## Table of defect formation energy and maximum shift of a host atom for point defects in crystals that contain barium

Data: defect formation energy and maximum shift of a host atom of 14 point defects in crystals that contain barium, each value calculated in UPET with PET-OMat-S.

| crystal | crystal structure | defect | defect formation energy (eV) | max. shift of a host atom (Å) |
|---|---|---|---|---|
| BaAu5 | P6/mmm | Au vacancy (6-fold site), cell of 35 atoms | 0.6 | 0.1 |
| BaMg2 | P6_3/mmc | Mg vacancy (12-fold site), cell of 35 atoms | 0.5 | 0.1 |
| BaPd2 | cubic Laves | Pd vacancy, cell of 23 atoms | 1.4 | 0.1 |
| BaBe3O4 | P-62c | Be vacancy (4-fold site), cell of 63 atoms | 7.0 | 0.4 |
| BaSi2 | P4_332 | N interstitial, cell of 25 atoms | -0.8 | 0.3 |
| Ba3ZrTi2O9 | Amm2 | Zr-on-Ti antisite, cell of 30 atoms | -0.9 | 0.1 |
| Ba2Li2CS | P-6m2 | C vacancy, cell of 23 atoms | -1.0 | 0.5 |
| BaTi2Sb2S | P4/mmm | Ti vacancy, cell of 23 atoms | 0.5 | 0.1 |
| BaSrAl8 | C2/m | Al vacancy (site 1 of 3), cell of 29 atoms | 1.0 | 0.1 |
| BaPtSi3 | I4mm | Pt-on-Si antisite (5-fold site), cell of 25 atoms | -0.9 | 0.2 |
| BaPd2BiSb | Pmm2 | Bi interstitial, cell of 31 atoms | 2.0 | 2.6 |
| BaMn2As2 | I4/mmm | Mn vacancy, cell of 24 atoms | 0.7 | 0.2 |
| BaZrS3 | Pnma | S vacancy (next to 1 Zr), cell of 39 atoms | 2.9 | 0.4 |
| Ba2GaSnP | P2_1/m | H interstitial, cell of 31 atoms | 0.1 | 0.2 |

The maximum shift of a host atom does not follow the defect formation energy in any evident way in this table. The highest defect formation energy belongs to the Be vacancy in BaBe3O4 (7.0 eV), the lowest defect formation energy to the C vacancy in Ba2Li2CS (-1.0 eV).

The defects are neutral, and their energies refer to atoms exchanged with the pure elements.